Calculated band gaps for crystals of three elements

The values in this table were calculated, not taken from elsewhere: band gaps for 7 crystals of three elements, from optB88-vdW runs in VASP 6.6.1. Before these runs, the structures had already been relaxed with HSE06+D3. I took the mean atomic mass directly from the formula, as it did not come out of the calculations.

| crystal | structure | mean atomic mass (u) | band gap (eV) |
|---|---|---|---|
| H12C11S | P-1 | 7.3 | 2.745 |
| CdH6C2 | P2_1/c | 15.8 | 3.714 |
| H2C7S6 | P-1 | 18.6 | 1.187 |
| TeH3C4 | P2_1/c | 22.3 | 2.044 |
| HgH6C2 | P2_1/c | 25.6 | 4.168 |
| AsOF | Cc | 36.6 | 4.233 |
| Bi2Te2Se | R-3m | 150.4 | 0.240 |

AsOF had the largest band gap in the table (4.233 eV), and Bi2Te2Se had the smallest band gap (0.240 eV). Plotting the band gap against the mean atomic mass for these crystals gave no clear pattern.